## Effective electron mass and band gap of crystals of space group Pm

For 7 crystals of space group Pm, the effective electron mass and band gap were calculated with optB88-vdW, using VASP, and the results are collected in the following table. The geometries entering these calculations come from an earlier relaxation with PBEsol. The mean atomic mass is included for reference. It is derived from the formula, not from the calculations.

\begin{tabular}{lrrr}
\hline
crystal & electron mass (mₑ) & band gap (eV) & mean atomic mass (u) \\
\hline
Y2Al3Ga3N8 & 0.26 & 2.37 & 36 \\
YAl3Ga3InN8 & 0.23 & 1.97 & 38 \\
TaNbP2O8 & 1.83 & 1.74 & 39 \\
SiGe4SnN8 & 0.26 & 1.80 & 39 \\
ZrHfTiGeO8 & 0.93 & 1.93 & 43 \\
Ge2SnN4 & 0.19 & 1.06 & 46 \\
TaNbAs2O8 & 1.60 & 1.96 & 46 \\
\hline
\end{tabular}

For this set, the mean atomic mass and the effective electron mass appear to be unrelated. The 3 crystals that contain oxygen have a mean effective electron mass of 1.45 mₑ, while the others have one of 0.24 mₑ. The effective electron mass is largest for TaNbP2O8, at 1.83 mₑ, and smallest for Ge2SnN4, at 0.19 mₑ.